**Crystals that contain cobalt and their elastic constant C12 and formation energy**

Calculations with r2SCAN in the unnamed plane-wave code gave the elastic constant C12 and formation energy of 11 crystals that contain cobalt. The table shows the results. The mean atomic mass is set by the formula of each crystal. The calculations do not affect it.

```
crystal     structure  C12 (GPa)  mean atomic mass (u)  formation energy (eV/atom)
NbCo6W          P-6m2     194.81                  78.8                      0.0449
TiCo6W          P-6m2     190.16                  73.2                     −0.0066
NbCo6Mo         P-6m2     187.98                  67.8                      0.0615
Co3IrSi4           R3     172.51                  60.2                     −0.4975
ZnFeCo2       Heusler     165.27                  59.8                     −0.0643
Ti3Co4Ag         R-3m     157.06                  60.9                     −0.1443
Co3Ni2Pt     I4_1/amd     149.94                  81.5                     −0.0698
LiCo2Si       Heusler     111.04                  38.2                     −0.3085
AlCo2Mo        P4/mmm     105.17                  60.2                     −0.1949
Al4Co2RhRu     I4/mmm     104.73                  53.7                     −0.7566
LiAl2Co       Heusler      89.58                  30.0                     −0.3203
```

The elastic constant C12 tends to follow the formation energy. When the formation energy is higher, the elastic constant C12 is mostly higher. An exception is Co3Ni2Pt. Its formation energy of −0.0698 eV/atom is higher than the −0.4975 eV/atom of Co3IrSi4. Its elastic constant C12 of 149.94 GPa is lower than the 172.51 GPa of Co3IrSi4. The mean elastic constant C12 is 99.83 GPa for the 3 crystals that contain aluminium. It is 166.10 GPa for the remaining ones.